### Log entry, crystals with the rock-salt structure: band gap, maximum zone-centre phonon frequency without LO shift, refractive index and lattice parameter a

We ran AM05 calculations in VASP on 7 crystals with the rock-salt structure and collected their band gap, maximum zone-centre phonon frequency without LO shift, refractive index and lattice parameter a in the table below.

\begin{tabular}{lrrrr}
\hline
crystal & band gap (eV) & max. phonon at Γ, no LO shift (cm⁻¹) & long-wavelength refractive index & a (Å) \\
\hline
KCl & 5.15 & 123.04 & 1.52 & 6.3518 \\
MgS & 2.78 & 240.84 & 2.33 & 5.1858 \\
BaSe & 1.96 & 101.83 & 2.31 & 6.5846 \\
NaI & 3.65 & 103.40 & 1.83 & 6.4895 \\
AlN & 4.60 & 468.68 & 2.27 & 4.0423 \\
CaS & 2.24 & 223.02 & 2.27 & 5.6589 \\
NaBr & 4.14 & 125.11 & 1.68 & 5.9995 \\
\hline
\end{tabular}

No crystal in the table has a refractive index above that of MgS (2.33) or below that of KCl (1.52). On the whole, the band gap goes down as the refractive index goes up. Expect some exceptions. An exception to watch for is AlN. Its refractive index of 2.27 is above the 1.83 of NaI, and still its band gap (4.60 eV) is larger than that of NaI (3.65 eV).